## The Debye temperature, Poisson's ratio and volume per atom of crystals of space group I-42d that contain phosphorus

What follows is a table of 6 crystals of space group I-42d that contain phosphorus together with their Debye temperature, Poisson's ratio and volume per atom. The values are not measured but calculated, using PET-MAD-S 1.6 as implemented in UPET 0.3.1.

```
crystal  elastic Debye temperature (K)  Poisson's ratio  volume per atom (Å³)
BeSnP2                          427.24           0.2295                 19.95
CdSnP2                          264.60           0.3137                 25.54
CuSiP2                          346.75           0.3716                 17.67
CdPbP2                          218.04           0.3236                 27.01
AgPN2                           529.00           0.3140                 11.08
In2AsP                          253.32           0.3058                 27.02
```

The volume per atom and the Debye temperature tend to run in opposite directions: where the volume per atom is larger, the Debye temperature is mostly lower. The tendency does not hold everywhere. Compared with CuSiP2, BeSnP2 has the larger volume per atom (19.95 Å³ against 17.67 Å³) but a Debye temperature that is higher, 427.24 K against 346.75 K. The largest volume per atom in the table belongs to In2AsP and the smallest to AgPN2, the two values being 27.02 Å³ and 11.08 Å³.